Minimum direct gap and effective hole mass across crystals of three elements

What the table holds is the minimum direct gap and effective hole mass of 15 crystals of three elements, and every value comes from a PW91 calculation run in VASP. These calculations start from structures relaxed earlier with another method, namely PBEsol.

```
crystal	structure	minimum direct gap (eV)	hole mass (mₑ)
Au8SO3	P-42m	0.5	0.269
LiGaS2	P-3m1	2.1	0.537
ZrSiO4	P2_1	2.5	1.742
VGaC2	P6_3mc	1.0	0.776
Mg2Hg3Te5	Imm2	0.4	0.121
Zn4SiS6	Cc	1.7	0.659
CaSeO4	P6_222	3.9	3.572
Mg3Zn5O8	P3m1	1.4	0.945
Al2CS	R3m	1.8	0.489
Si3GeC2	C222_1	0.3	0.381
CaTeO4	P6_222	2.4	3.759
HgGeSe2	Pmn2_1	0.5	0.297
Al3SbAs2	P3m1	0.8	0.234
ScAlO3	R3c	4.9	1.099
CaPbF4	R-3m	4.9	4.553
```

Averaging the minimum direct gap over the 3 crystals that contain calcium gives 3.7 eV. Over the others it gives 1.5 eV. There's a trend here: go to a larger effective hole mass and the minimum direct gap tends to be larger too. Take VGaC2 and Al2CS, though. The effective hole mass of VGaC2 is larger, 0.776 mₑ to 0.489 mₑ, but its minimum direct gap, at 1.0 eV, is smaller than the 1.8 eV of Al2CS. Look also at Mg3Zn5O8 and LiGaS2. With 0.945 mₑ against 0.537 mₑ, Mg3Zn5O8 has the larger effective hole mass, but its minimum direct gap of 1.4 eV is smaller than the 2.1 eV of LiGaS2, so this pair breaks the tendency as well.